Calculated values of minimum optical phonon frequency and elastic constant C13 for 12 crystals that contain aluminium follow. Method: PET-OMat-S. Program: UPET 0.3.1.

```json
[
  {"crystal": "Li2AlPTe (P4/mmm)", "min. optical phonon at Γ (cm⁻¹)": -58.38, "C13 (GPa)": 8},
  {"crystal": "AlPbP (P3m1)", "min. optical phonon at Γ (cm⁻¹)": 14.21, "C13 (GPa)": 34},
  {"crystal": "Al2In4Sb3As3 (P3m1)", "min. optical phonon at Γ (cm⁻¹)": 24.90, "C13 (GPa)": 24},
  {"crystal": "Al3Ga4Sb7 (R3m)", "min. optical phonon at Γ (cm⁻¹)": 25.79, "C13 (GPa)": 23},
  {"crystal": "Al3CdNi12 (P4/mmm)", "min. optical phonon at Γ (cm⁻¹)": 78.82, "C13 (GPa)": 148},
  {"crystal": "TiAlAg2 (P4/mmm)", "min. optical phonon at Γ (cm⁻¹)": 82.30, "C13 (GPa)": 99},
  {"crystal": "AlCo4Ni2Pt (R-3m)", "min. optical phonon at Γ (cm⁻¹)": 83.69, "C13 (GPa)": 94},
  {"crystal": "AlCoCu2 (R3m)", "min. optical phonon at Γ (cm⁻¹)": 91.01, "C13 (GPa)": 85},
  {"crystal": "Al4CuIr (P4/mmm)", "min. optical phonon at Γ (cm⁻¹)": 96.80, "C13 (GPa)": 95},
  {"crystal": "Mn6AlAuC2 (P4/mmm)", "min. optical phonon at Γ (cm⁻¹)": 98.11, "C13 (GPa)": 92},
  {"crystal": "Al2CoNi2Pt (P4mm)", "min. optical phonon at Γ (cm⁻¹)": 104.10, "C13 (GPa)": 167},
  {"crystal": "AlCo6P4 (P-6m2)", "min. optical phonon at Γ (cm⁻¹)": 130.18, "C13 (GPa)": 155}
]
```

The highest minimum optical phonon frequency belongs to AlCo6P4 (130.18 cm⁻¹), the lowest minimum optical phonon frequency to Li2AlPTe (-58.38 cm⁻¹). As a rule, the minimum optical phonon frequency is higher where the elastic constant C13 is higher. Al3CdNi12 and Mn6AlAuC2 run against the tendency. Al3CdNi12 has the higher elastic constant C13, 148 GPa against 92 GPa, yet the lower minimum optical phonon frequency, 78.82 cm⁻¹ against 98.11 cm⁻¹. Mean minimum optical phonon frequency: 102.25 cm⁻¹ for the 4 crystals that contain cobalt, 45.32 cm⁻¹ for the rest. A negative phonon frequency in the table represents an imaginary mode, so the structure is unstable in its present form.